### Calculated volume per atom, maximum zone-centre phonon frequency without LO shift and density of crystals of space group Pm that contain phosphorus

We ran GFN1-xTB calculations in tblite for 17 crystals of space group Pm that contain phosphorus. The table gives the resulting volume per atom, maximum zone-centre phonon frequency without LO shift and density for each of them.

\begin{tabular}{lrrr}
\hline
crystal & volume per atom (Å³) & max. phonon at Γ, no LO shift (cm⁻¹) & density (g/cm³) \\
\hline
In7BAs2P6 & 24.816 & 563.91 & 4.8 \\
Al6SbAsP4 & 21.901 & 424.42 & 3.0 \\
Al8As5P3 & 21.509 & 417.14 & 3.3 \\
Al2AsP & 21.442 & 410.64 & 3.1 \\
Al6As5P & 21.587 & 405.78 & 3.6 \\
AlGa2BiP4 & 22.922 & 401.05 & 4.5 \\
Al2Ga2As3P & 22.471 & 386.05 & 4.1 \\
Al2Ga4As3P3 & 22.607 & 379.98 & 4.0 \\
AlGaIn6P8 & 25.234 & 377.52 & 4.3 \\
AlGa2As2P & 22.780 & 364.69 & 4.2 \\
In10SbAsP8 & 27.384 & 348.99 & 4.8 \\
In8As3P5 & 27.089 & 342.27 & 5.0 \\
In6AsP5 & 26.846 & 340.70 & 4.7 \\
Ga3SbAs3P & 22.893 & 333.64 & 5.3 \\
In4As3P & 27.632 & 326.49 & 5.4 \\
Ga8As3P5 & 23.003 & 325.65 & 4.2 \\
Ga8Sb2As3P3 & 24.583 & 323.13 & 4.7 \\
\hline
\end{tabular}

The largest volume per atom belongs to In4As3P and the smallest volume per atom to Al2AsP, with 27.632 Å³ and 21.442 Å³ respectively. The density and the volume per atom follow each other fairly well. A higher density usually means a larger volume per atom. Compare Ga3SbAs3P with AlGaIn6P8: the density is higher for Ga3SbAs3P (5.3 g/cm³ against 4.3 g/cm³), while the volume per atom is smaller (22.893 Å³ against 25.234 Å³). Density is the mean atomic mass divided by the volume per atom. With the mass in u and the volume in Å³, multiplying by 1.6605 gives g/cm³.